The values in the table below are the minimum direct gaps of 12 crystals that contain caesium, calculated with G0W0@PBE using VASP. I should add that the structures used here had already been relaxed with PBE. The mean atomic mass follows from the formula of each crystal and is not one of the calculated results.

| crystal | structure | mean atomic mass (u) | minimum direct gap (eV) |
|---|---|---|---|
| CsPbI3 | cubic perovskite | 144 | 2.3 |
| Cs2IBr | P4/mmm | 118 | 5.8 |
| Cs2IBr | R-3m | 118 | 6.1 |
| Cs2HfI3Cl3 | R3m | 103 | 5.0 |
| Cs5RbBr6 | P2/m | 102 | 6.5 |
| Cs3Br2Cl | P-6m2 | 99 | 6.8 |
| CsAlTeSe | Fmmm | 92 | 3.5 |
| CsCl | rock salt | 84 | 7.4 |
| CsRbF2 | P4/mmm | 64 | 8.2 |
| CsKF2 | P4/mmm | 53 | 8.3 |
| CsNaF2 | R-3m | 48 | 8.6 |
| CsNaF2 | P4/mmm | 48 | 7.4 |

No crystal in the table has a minimum direct gap above that of CsNaF2 (R-3m), which is 8.6 eV, or below that of CsPbI3, which is 2.3 eV. The mean atomic mass and the minimum direct gap broadly run against each other here, so that a higher mean atomic mass usually comes with a smaller minimum direct gap.

Not every pair fits, though. Cs2IBr (R-3m) has a mean atomic mass of 118 u and CsAlTeSe one of 92 u, so Cs2IBr (R-3m) is the one with the higher mean atomic mass, and still its minimum direct gap of 6.1 eV is larger than the 3.5 eV of CsAlTeSe. If you separate out the 4 crystals that contain fluorine, their mean minimum direct gap is 8.1 eV, against 5.4 eV for the remaining ones. Stepping down the group for the one element that changes does not move the minimum direct gap consistently either way, as the series CsNaF2 (P4/mmm) 7.4 eV, CsKF2 8.3 eV, CsRbF2 8.2 eV shows.